Degree of spin polarisation near the Fermi level, maximum atomic spin moment and Fermi velocity of crystals of space group R-3m

FLEUR was used to calculate the degree of spin polarisation near the Fermi level, maximum atomic spin moment and Fermi velocity of 10 crystals of space group R-3m with WC, and the results were entered in the table. Before these calculations, all structures had been relaxed using PBEsol. The mean atomic mass listed for each crystal followed from its formula and was not computed.

| crystal | degree of spin polarisation (%) | max. spin moment of an atom (μB) | mean atomic mass (u) | mean Fermi velocity (×10⁵ m/s) |
|---|---|---|---|---|
| ZrCrN2 | 88.5 | 2.0 | 42.8 | 6.25 |
| CoMo | 2.7 | 0.4 | 77.4 | 4.30 |
| CoCu3 | 49.0 | 1.5 | 62.4 | 4.25 |
| CoW | 8.3 | 0.5 | 121.4 | 4.22 |
| CoRu | 4.9 | 0.9 | 80.0 | 4.04 |
| CoPd | 74.4 | 1.9 | 82.7 | 3.52 |
| CrFe3 | 20.1 | 2.0 | 54.9 | 3.09 |
| FeCo3 | 43.7 | 2.2 | 58.2 | 2.92 |
| FeCoS2 | 59.0 | 2.9 | 44.7 | 1.93 |
| ErTaC2 | 94.3 | 2.7 | 93.1 | 0.51 |

The crystals with the larger maximum atomic spin moment generally had the lower Fermi velocity. Not every crystal followed this tendency. ZrCrN2, with a maximum atomic spin moment of 2.0 μB, had a larger maximum atomic spin moment than CoRu (0.9 μB), yet its Fermi velocity of 6.25 ×10⁵ m/s was higher than the 4.04 ×10⁵ m/s of CoRu.